**Calculated elastic constant C13, elastic constant C11 and Debye temperature for crystals that contain hafnium**

The table lists elastic constant C13, elastic constant C11 and Debye temperature for 18 crystals that contain hafnium. All values were calculated with PBEsol in GPAW.

| crystal | C13 (GPa) | C11 (GPa) | elastic Debye temperature (K) |
|---|---|---|---|
| HfSnTe4 (I-4) | 13.56 | 19 | 103.1 |
| LuZrHf2 (P-6m2) | 53.83 | 164 | 251.1 |
| HfSiTe (P4/nmm) | 42.10 | 197 | 271.6 |
| Hf3Pd5 (P4/mmm) | 131.66 | 229 | 275.4 |
| ZrHfZn (I4mm) | 100.63 | 165 | 276.1 |
| HfSiC2 (P-4m2) | 133.55 | 321 | 322.9 |
| HfSiSe (P4/nmm) | 87.62 | 239 | 393.6 |
| SrHf2PbO6 (P4/mmm) | 87.21 | 386 | 459.2 |
| HfSiS (P4/nmm) | 87.02 | 273 | 460.2 |
| HfZn2SnO6 (R3) | 126.00 | 313 | 474.9 |
| HfGeO4 (I4_1/amd) | 148.30 | 381 | 509.1 |
| Ba2ZrHfO6 (P4/mmm) | 82.79 | 337 | 509.9 |
| HfGeO4 (P-42_1m) | 160.09 | 290 | 567.3 |
| ZrHfN2 (R-3m) | 195.37 | 491 | 577.2 |
| Hf2TaNbC4 (P4/mmm) | 109.55 | 567 | 613.6 |
| HfNbCN (P4/mmm) | 104.66 | 515 | 625.0 |
| Zr3HfN4 (P4/mmm) | 114.71 | 488 | 627.7 |
| HfTiCN (P4/mmm) | 107.14 | 557 | 677.9 |

- The highest elastic constant C11 is that of Hf2TaNbC4, at 567 GPa. The lowest elastic constant C11 is that of HfSnTe4, at 19 GPa.
- A higher Debye temperature mostly goes with a higher elastic constant C11 in this table.
- An example that breaks the trend is HfGeO4 (P-42_1m), whose Debye temperature of 567.3 K is higher than the 459.2 K of SrHf2PbO6, but whose elastic constant C11 of 290 GPa is lower than the 386 GPa of SrHf2PbO6.
- HfSiS and HfSiC2 also break the trend. HfSiS has the higher Debye temperature (460.2 K against 322.9 K), but its elastic constant C11 of 273 GPa is lower than the 321 GPa of HfSiC2.